# Electron affinity, ionisation energy and band gap of films that contain aluminium

The table below lists the electron affinity, ionisation energy and band gap of 14 films that contain aluminium, all calculated with PBE in CP2K. All crystal structures were first relaxed with a different method, namely r2SCAN, and then used in these calculations.

| crystal | crystal structure | film | electron affinity (eV) | ionisation energy (eV) | band gap (eV) |
|---|---|---|---|---|---|
| Al2BAsP2(100) | Imm2 | 7.3 Å | 4.51 | 5.53 | 1.02 |
| AlGaIn3Sb5(11-20) | R3m | 6.8 Å | 4.42 | 4.64 | 0.22 |
| Al4GaAs5(010) | Cm | 8.0 Å | 4.15 | 5.34 | 1.19 |
| Al3SbAs2(11-20) | P3m1 | 8.3 Å | 4.03 | 5.02 | 0.99 |
| AlGa2As3(100) | Imm2 | 8.0 Å | 4.00 | 5.09 | 1.09 |
| AlP(10-10) | wurtzite | 16.7 Å | 3.99 | 5.88 | 1.89 |
| NbAlO4(010) | Pbcn | 5.6 Å | 3.56 | 7.44 | 3.88 |
| Al2O3(11-20) | R3m | 7.5 Å | 3.27 | 6.56 | 3.29 |
| Li3Al2GaO6(010) | C2/m | 4.3 Å | 3.03 | 5.46 | 2.43 |
| ScAlIn2N4(010) | Cm | 3.4 Å | 2.98 | 4.74 | 1.76 |
| LuScAlN3(010) | Imm2 | 6.8 Å | 2.89 | 3.58 | 0.69 |
| Sc2AlN3(001) | C2/m | 17.7 Å | 2.87 | 3.51 | 0.64 |
| Y2ScAlO6(11-20) | P-6m2 | 3.5 Å | 2.28 | 5.83 | 3.56 |
| Al2Si2O7(001) | C2/c | 8.8 Å | 1.93 | 6.61 | 4.68 |

The largest band gap in the table belongs to Al2Si2O7(001) (4.68 eV), the smallest to AlGaIn3Sb5(11-20) (0.22 eV). On the whole, the band gap is larger where the ionisation energy is higher. This is a tendency, not a strict law. Compare Al2BAsP2(100) with ScAlIn2N4(010). The ionisation energy is 5.53 eV for Al2BAsP2(100) and 4.74 eV for ScAlIn2N4(010), so that of Al2BAsP2(100) is higher. Even so, the band gap of Al2BAsP2(100), 1.02 eV, is smaller than that of ScAlIn2N4(010), 1.76 eV. The 5 crystals that contain oxygen have a mean band gap of 3.57 eV, the others one of 1.05 eV.